This section collects Poisson's ratio, density and formation energy for 16 crystals that contain tellurium. All values are my own PET-MAD-S 1.6 results from UPET.

| crystal | Poisson's ratio | density (g/cm³) | formation energy (eV/atom) |
|---|---|---|---|
| Mg6Te4SeS (C2/m) | 0.2215 | 4.449 | -1.15 |
| Li3TlTeSe2 (P4/mmm) | 0.2742 | 4.544 | -0.74 |
| Zn3Te2Se (I-4m2) | 0.2763 | 5.533 | -0.67 |
| Pb8Te7Se (C2/m) | 0.2803 | 7.926 | -0.54 |
| Ir3TeSe5 (Cm) | 0.2813 | 9.869 | -0.38 |
| Pb6Te2SeS3 (C2/m) | 0.2866 | 7.744 | -0.62 |
| GaIn3Te4 (Cmmm) | 0.2967 | 6.585 | -0.36 |
| Zn5HgTe5S (P3m1) | 0.3010 | 5.902 | -0.54 |
| HgZnTe2 (P6_3mc) | 0.3143 | 6.779 | -0.38 |
| ZnCd2Te3 (Cm) | 0.3283 | 5.669 | -0.57 |
| Mg4TeSeS2 (P3m1) | 0.3327 | 2.930 | -1.44 |
| ZnCd3TeSe2S (Pm) | 0.3362 | 5.399 | -0.74 |
| Mg2HgTe2S (P3m1) | 0.3386 | 4.857 | -0.87 |
| ZrRuTe (half-Heusler) | 0.3387 | 8.508 | -0.76 |
| Zn3Cd5Te2Se2S4 (Cm) | 0.3404 | 5.169 | -0.75 |
| MgHg4Te3Se2 (I-4m2) | 0.3579 | 7.014 | -0.46 |

MgHg4Te3Se2 has the highest Poisson's ratio in the table, at 0.3579, and Mg6Te4SeS the lowest, at 0.2215. The Poisson's ratio and the formation energy do not follow each other in any clear way here. The 3 crystals that contain cadmium have a mean Poisson's ratio of 0.3350, against 0.3000 for the others. With Poisson's ratio values of 0.3327 and 0.3362, Mg4TeSeS2 and ZnCd3TeSe2S are almost equal in this respect, yet their formation energy differs clearly: -1.44 eV/atom against -0.74 eV/atom.